Computed lattice parameter a and formation energy of crystals of space group P6/mmm that contain tin

I calculated the lattice parameter a and formation energy of 8 crystals of space group P6/mmm that contain tin with r2SCAN in the unnamed plane-wave code, and the results are in the table below. The mean atomic mass is given by the formula alone, so it is not a calculated result.

<table>
<tr><th>crystal</th><th>mean atomic mass (u)</th><th>a (Å)</th><th>formation energy (eV/atom)</th></tr>
<tr><td>BaSn5</td><td>121.8</td><td>6.505</td><td>-0.15</td></tr>
<tr><td>IrSn</td><td>155.5</td><td>5.619</td><td>-0.17</td></tr>
<tr><td>Ni3Sn2Sb</td><td>89.2</td><td>5.286</td><td>-0.13</td></tr>
<tr><td>Mn3Ge2Sn</td><td>71.5</td><td>5.282</td><td>-0.08</td></tr>
<tr><td>InNi3Sn2</td><td>88.1</td><td>5.277</td><td>-0.24</td></tr>
<tr><td>CoSn</td><td>88.8</td><td>5.241</td><td>0.05</td></tr>
<tr><td>In2Ni3Sn</td><td>87.4</td><td>5.171</td><td>-0.22</td></tr>
<tr><td>Ni3CuSn2</td><td>79.5</td><td>5.097</td><td>0.02</td></tr>
</table>

The smallest lattice parameter a belongs to Ni3CuSn2, at 5.097 Å. The largest belongs to BaSn5, at 6.505 Å. As a rule, a larger lattice parameter a goes with a higher mean atomic mass in this table, with some exceptions. Compare Mn3Ge2Sn and CoSn: the lattice parameter a is larger for Mn3Ge2Sn (5.282 Å, against 5.241 Å), but the mean atomic mass is lower (71.5 u, against 88.8 u). On average, the lattice parameter a is 5.208 Å for the 4 crystals that contain nickel and 5.662 Å for the remaining ones.